All the values in the table below come from calculations, not measurements: rVV10 in the unnamed plane-wave code was used to work out the minimum direct gap and effective hole mass of 6 sheets that contain sulfur.

```json
[
  {"crystal": "GeSnSeS", "form": "single layer", "minimum direct gap (eV)": 1.4, "hole mass (mₑ)": 0.337},
  {"crystal": "Th2SeS5", "form": "2 layers", "minimum direct gap (eV)": 1.8, "hole mass (mₑ)": 0.826},
  {"crystal": "GaInS2", "form": "3 layers", "minimum direct gap (eV)": 0.9, "hole mass (mₑ)": 2.582},
  {"crystal": "MoTeS", "form": "3 layers", "minimum direct gap (eV)": 0.6, "hole mass (mₑ)": 2.064},
  {"crystal": "PtSn2Se3S3", "form": "single layer", "minimum direct gap (eV)": 1.1, "hole mass (mₑ)": 0.419},
  {"crystal": "Pt2Sn3S10", "form": "2 layers", "minimum direct gap (eV)": 1.3, "hole mass (mₑ)": 1.130}
]
```

Broadly speaking, where the minimum direct gap is larger, the effective hole mass is smaller. Compared with GeSnSeS, Th2SeS5 has the larger minimum direct gap (1.8 eV against 1.4 eV), yet its effective hole mass of 0.826 mₑ is larger than the 0.337 mₑ of GeSnSeS.